Calculated maximum zone-centre phonon frequency without LO shift, band gap, Debye temperature and Young's modulus of crystals that contain aluminium

In this round I calculated maximum zone-centre phonon frequency without LO shift, band gap, Debye temperature and Young's modulus for 8 crystals that contain aluminium using CP2K with LDA, and I list the values here.

| crystal | max. phonon at Γ, no LO shift (cm⁻¹) | band gap (eV) | elastic Debye temperature (K) | Young's modulus (GPa) |
|---|---|---|---|---|
| Al2InSb3 (Imm2) | 315.63 | 0.96 | 257.78 | 73 |
| AlGaIn2Sb4 (R3m) | 317.42 | 0.00 | 230.43 | 66 |
| AlGa4Sb5 (Imm2) | 322.97 | 0.39 | 272.72 | 85 |
| AlInS3 (R32) | 378.78 | 1.44 | 380.24 | 102 |
| Al2InAs2P (I-4m2) | 405.51 | 1.20 | 352.61 | 98 |
| AlP (zinc blende) | 444.39 | 1.46 | 552.52 | 125 |
| ScAl3N4 (Pm-3m) | 729.82 | 1.87 | 1103.30 | 485 |
| YAlO3 (Imma) | 776.31 | 4.33 | 690.66 | 282 |

In this table the ranking by Young's modulus and the ranking by Debye temperature are identical. I find the highest Young's modulus for ScAl3N4, at 485 GPa, and the lowest Young's modulus for AlGaIn2Sb4, at 66 GPa.